## Lattice parameter b and lattice parameter a computed for crystals of space group Pmm2 that contain iodine

This section treats 10 crystals of space group Pmm2 that contain iodine. The table gives their lattice parameter b and lattice parameter a, each computed with PBE+D3(BJ) in Quantum ESPRESSO.

| crystal | b (Å) | a (Å) |
|---|---|---|
| SrCdAsI | 5.2340 | 4.6679 |
| NaAuICl | 5.0642 | 4.5444 |
| SrPbAsI | 5.0191 | 4.3401 |
| SrPbPI | 4.8179 | 4.2452 |
| CdHgI2Br2 | 4.3120 | 4.3037 |
| MgCdI2Br2 | 4.2342 | 4.2252 |
| CuAuICl | 4.2225 | 4.1790 |
| ZnCdI2Br2 | 4.1461 | 4.1102 |
| MgZnI2Br2 | 4.0978 | 4.0667 |
| CdGeI2O2 | 3.7724 | 3.6493 |

- For the lattice parameter a, SrCdAsI marks the upper end of the table at 4.6679 Å, and CdGeI2O2 marks the lower end at 3.6493 Å.
- As a rule, though not without exception, the crystals with the larger lattice parameter a also show the larger lattice parameter b.
- Compare CdHgI2Br2 with SrPbPI. The lattice parameter a of CdHgI2Br2 is larger (4.3037 Å against 4.2452 Å), while its lattice parameter b is smaller (4.3120 Å against 4.8179 Å).
- The 3 crystals that contain strontium have a mean lattice parameter a of 4.4177 Å, the others one of 4.1541 Å.